**Table of minimum optical phonon frequency, formation energy and volume per atom for crystals that contain tungsten**

For 9 crystals that contain tungsten, the table shows the minimum optical phonon frequency, formation energy and volume per atom. These were obtained from r2SCAN calculations in VASP 6.6.1.

```
crystal         structure  min. optical phonon at Γ (cm⁻¹)  formation energy (eV/atom)  volume per atom (Å³)
AlWO4                Cmmm                            157.1                       −2.69                 9.938
TaWN2               P-6m2                            127.5                       −0.73                10.524
InWO4                Cmmm                             98.7                       −2.01                12.121
WAs                I4_1md                             98.1                        0.15                16.253
PtW                  Pmma                             88.7                       −0.24                15.307
CaWO3    cubic perovskite                            −55.0                       −2.47                12.323
AlWSe4               Cmmm                           −103.2                       −0.38                22.464
WO3                P4/ncc                           −111.0                       −2.31                13.590
AlWS4                Cmmm                           −156.1                       −0.67                19.011
```

At the top of the range in minimum optical phonon frequency stands AlWO4, with 157.1 cm⁻¹. At the bottom stands AlWS4, with −156.1 cm⁻¹. Most crystals with a higher minimum optical phonon frequency have a smaller volume per atom. The rule is not strict. WAs does not fit the pattern when set beside CaWO3. Its minimum optical phonon frequency is higher (98.1 cm⁻¹ against −55.0 cm⁻¹). Its volume per atom is larger (16.253 Å³ against 12.323 Å³). Imaginary phonon frequencies are written here with a negative sign. Their presence means that this form of the structure is not stable.